The table below lists the volume per atom and density of 14 crystals of three elements, which I calculated with SCAN in GPAW 26.7.0.

```
crystal	structure	volume per atom (Å³)	density (g/cm³)
Ga2SbAs	P-4m2	25.56	5.46
Sc3TlC	Pm-3m	18.47	6.32
Si6SnPb	P-42m	23.60	4.35
KZnP	P-6m2	23.97	3.13
Al2CoRu	I4/mmm	12.24	7.26
CoSiGe	P4/nmm	13.46	6.56
Zr3SiO8	R-3m	10.40	5.72
BaTiO3	P4mm	13.08	5.92
HfSiC2	P-4m2	12.99	7.37
GaAuS2	I-42d	21.14	6.50
Sr2SeS	P4/mmm	29.14	4.08
Nb6IrSn	Pm-3	17.55	10.27
CdZnS2	P-4m2	22.04	4.56
BaZrO3	cubic perovskite	14.78	6.22
```

If we sort the table by volume per atom, Zr3SiO8 comes at one end with 10.40 Å³ and Sr2SeS at the other with 29.14 Å³. On the whole, crystals with a larger volume per atom have a lower density, though the rule is not strict. I would point to Nb6IrSn and Zr3SiO8 as a case that goes against this. Although Nb6IrSn has the larger volume per atom (17.55 Å³, compared with 10.40 Å³), its density (10.27 g/cm³) is higher than that of Zr3SiO8 (5.72 g/cm³). Why is Nb6IrSn the denser one despite its larger volume per atom? Its mean atomic mass of 109 u exceeds the 36 u of Zr3SiO8, and that outweighs the extra volume. GaAuS2 and BaTiO3 break the tendency too. I get a larger volume per atom for GaAuS2 (21.14 Å³, compared with 13.08 Å³ for BaTiO3), but the density of GaAuS2 is higher, at 6.50 g/cm³ compared with 5.92 g/cm³. Density is mass over volume per atom, so GaAuS2 can be denser than BaTiO3 with more room per atom only because its atoms are heavier, at 83 u against 47 u. Splitting the table into the 3 crystals that contain oxygen and the rest, I find mean values of volume per atom of 12.75 Å³ and 20.01 Å³.